Computed change in volume per atom and substitution energy for indium-doped crystals that contain nitrogen

This table covers 13 indium-doped crystals that contain nitrogen. The change in volume per atom and substitution energy shown for each were computed with PBE, and the runs were done in Quantum ESPRESSO.

```
crystal	crystal structure	defect	change in volume (%)	substitution energy (eV)
Li4ZnH3N3	Imm2	In-doped, cell of 44 atoms	6.125	1.8
MgSiN2	R-3m	In-doped, cell of 28 atoms	4.920	6.1
Si5GeN8	Pm	In-doped, cell of 28 atoms	4.825	5.8
Si3N4	I-43d	In-doped, cell of 28 atoms	4.729	4.7
GaAl3N4	Pmc2_1	In-doped, cell of 32 atoms	2.788	3.6
TiN	rock salt	In-doped, cell of 32 atoms	2.484	6.0
HfGeSn2N4	Cm	In-doped, cell of 32 atoms	2.117	1.4
Sc3TiN4	Pm-3m	In-doped, cell of 32 atoms	2.117	4.6
WN	P6_3/mmc	In-doped, cell of 32 atoms	1.996	2.1
AlN	zinc blende	In-doped, cell of 54 atoms	1.579	3.5
TaN	P6_3/mmc	In-doped, cell of 32 atoms	1.523	4.8
Sc2GaN3	P-3m1	In-doped, cell of 24 atoms	1.173	4.7
MgZrN2	R-3m	In-doped, cell of 28 atoms	1.072	3.0
```

Sorting the crystals by substitution energy does not put them in any recognizable order of change in volume per atom.